For 12 crystals of space group I-4m2, I calculated density, volume per atom and formation energy with PBEsol in VASP, and the table collects them. Unlike the other columns, the mean atomic mass follows from the formula alone.

| crystal | density (g/cm³) | volume per atom (Å³) | formation energy (eV/atom) | mean atomic mass (u) |
|---|---|---|---|---|
| InSb | 7.3 | 26.7 | -0.023 | 118.29 |
| LiCuAgS2 | 5.2 | 15.6 | -0.270 | 48.50 |
| Ga3PN2 | 5.3 | 13.9 | -0.354 | 44.69 |
| HfTaNiSi2 | 10.2 | 15.5 | -0.421 | 94.86 |
| Mg3ZnCd4Te8 | 5.1 | 33.1 | -0.539 | 100.55 |
| MgCd4Te3Se2 | 5.4 | 31.2 | -0.569 | 101.47 |
| ScGeSbSe4 | 5.4 | 24.2 | -0.677 | 79.32 |
| Zn4CdO5 | 6.0 | 12.6 | -1.377 | 45.39 |
| SnSbO4 | 5.8 | 14.5 | -1.487 | 50.74 |
| TaFeO4 | 6.8 | 12.2 | -2.219 | 50.13 |
| TiSnO4 | 5.0 | 12.7 | -2.394 | 38.43 |
| Y2VAsO8 | 4.6 | 13.1 | -2.803 | 35.97 |

By and large, the volume per atom is larger for crystals whose mean atomic mass is higher. Not every crystal follows the trend. For TaFeO4 the mean atomic mass is 50.13 u, higher than the 44.69 u of Ga3PN2, and still its volume per atom (12.2 Å³) is smaller than that of Ga3PN2 (13.9 Å³). The same thing happens with InSb and Mg3ZnCd4Te8. Although InSb has a higher mean atomic mass (118.29 u vs. 100.55 u), its volume per atom is smaller, with 26.7 Å³ for InSb against 33.1 Å³ for Mg3ZnCd4Te8.